Below you find the band gaps of 10 crystals that contain antimony. None of these values were measured. They were calculated with WC in Elk. Keep in mind how the structures were prepared. They were relaxed earlier with PBEsol. The column with the mean atomic mass needs no calculation. You can get it from the formula alone.

| crystal | structure | band gap (eV) | mean atomic mass (u) |
|---|---|---|---|
| PdSb2 | C2/c | 0.0 | 117 |
| SbTe | rock salt | 0.0 | 125 |
| GaSb | wurtzite | 0.0 | 96 |
| BaRu2Sb2S | P4/mmm | 0.0 | 103 |
| In2SbP | R-3m | 0.0 | 96 |
| BaCaLi2Sb2 | P-3m1 | 0.2 | 72 |
| VFeSb | half-Heusler | 0.3 | 76 |
| KZnSb | P-6m2 | 0.4 | 75 |
| Li2CuSb | F-43m | 0.5 | 50 |
| AlBSbAs | R3m | 0.6 | 59 |

There is a tendency in the table. Crystals with a higher mean atomic mass generally show a smaller band gap. It holds for most crystals, but not necessarily for all. The trend has exceptions, and VFeSb and BaCaLi2Sb2 are one example. VFeSb has a higher mean atomic mass than BaCaLi2Sb2 (76 u versus 72 u). Still, the band gap of VFeSb is larger (0.3 eV versus 0.2 eV).